The table lists the maximum zone-centre phonon frequency without LO shift and band gap of 9 crystals of space group Amm2 that contain tin, calculated with PBEsol in the unnamed code.

| crystal | max. phonon at Γ, no LO shift (cm⁻¹) | band gap (eV) |
|---|---|---|
| Cu2AgSn | 202 | 0.00 |
| NiCu2Sn | 240 | 0.00 |
| CaMg5GeSnO2 | 417 | 0.00 |
| Si5Sn3 | 434 | 0.00 |
| BaSn2PbO6 | 690 | 1.07 |
| Zr2TiSn3O9 | 752 | 1.95 |
| In4SiSnO10 | 798 | 1.28 |
| Ga4SiSnO10 | 847 | 2.31 |
| Al4SiSnO10 | 909 | 3.72 |

A higher maximum zone-centre phonon frequency without LO shift mostly goes with a larger band gap. One departure from this is found for In4SiSnO10 compared with Zr2TiSn3O9. The maximum zone-centre phonon frequency without LO shift is higher for In4SiSnO10 (798 cm⁻¹ against 752 cm⁻¹), but the band gap is smaller (1.28 eV against 1.95 eV).